**Calculated effective electron mass, volume per atom, effective hole mass and minimum direct gap for crystals that contain aluminium**

Using VASP 6.6.1 with PBE, we calculated the effective electron mass, volume per atom, effective hole mass and minimum direct gap of 10 crystals that contain aluminium. The table summarises these values.

| crystal | structure | electron mass (mₑ) | volume per atom (Å³) | hole mass (mₑ) | minimum direct gap (eV) |
|---|---|---|---|---|---|
| Al5Sb2As2P | Imm2 | 0.355 | 25.421 | 0.31 | 0.639 |
| Al2In3As3P2 | R3m | 0.042 | 25.841 | 0.10 | 0.345 |
| ScAl3N4 | Cm | 0.316 | 11.579 | 2.99 | 3.700 |
| Al2Ga3Sb2As3 | Imm2 | 0.032 | 26.078 | 0.26 | 0.330 |
| LuAlGaN3 | Imm2 | 0.192 | 10.710 | 0.41 | 1.693 |
| CaHfAl2O6 | Imm2 | 1.162 | 10.202 | 1.19 | 4.179 |
| Al5SbAs3P3 | Cm | 0.448 | 22.794 | 0.40 | 1.128 |
| YAl4N5 | Immm | 0.461 | 9.882 | 0.44 | 1.870 |
| ScAlGa2N4 | P3m1 | 0.233 | 12.190 | 0.57 | 2.354 |
| Al5GaAs6 | P3m1 | 0.091 | 23.575 | 0.21 | 1.167 |

The minimum direct gap ranges from 0.330 eV for Al2Ga3Sb2As3 up to 4.179 eV for CaHfAl2O6. Crystals with a larger minimum direct gap mostly have a larger effective hole mass as well, although this is a tendency rather than a strict rule.

Not every pair follows this. Although Al5GaAs6 has a larger minimum direct gap than Al5Sb2As2P (1.167 eV against 0.639 eV), its effective hole mass is smaller (0.21 mₑ against 0.31 mₑ). If we separate out the 5 crystals that contain arsenic, their minimum direct gap averages 0.722 eV. For the rest, the average is 2.759 eV.